Below are energy above the bulk and layer spacing of 15 sheets that contain tellurium, calculated with PBE+D3(BJ) using the unnamed plane-wave code.

| crystal | form | energy above the bulk (J/m²) | layer spacing (Å) |
|---|---|---|---|
| Pt3Te2Se4 | 2 layers | 0.838 | 14.69 |
| WMo3Te6Se2 | 2 layers | 0.574 | 13.20 |
| BiSb3Te5Se | 3 layers | 0.450 | 9.94 |
| Pt2TeSe3 | 2 layers | 0.818 | 9.80 |
| Sb4Te3Se2S | 2 layers | 0.427 | 9.71 |
| InBi2SbTe4S2 | 3 layers | 0.424 | 9.66 |
| Bi2TeSeS | 3 layers | 0.420 | 9.55 |
| GaSbTeSe2 | 2 layers | 0.492 | 9.47 |
| In6TeSe2S3 | 2 layers | 0.306 | 8.31 |
| WTe2 | 3 layers | 0.589 | 6.85 |
| ReTeS | 2 layers | 0.665 | 6.75 |
| HfTe2 | 2 layers | 0.530 | 6.62 |
| ZrTiTe2Se2 | 3 layers | 0.552 | 6.29 |
| Zr2TeSeS2 | 3 layers | 0.452 | 6.13 |
| PtTeSe | 2 layers | 0.895 | 5.00 |

Pt3Te2Se4 has the largest layer spacing (14.69 Å), PtTeSe the smallest (5.00 Å). I see no consistent link between the energy above the bulk and the layer spacing in these data.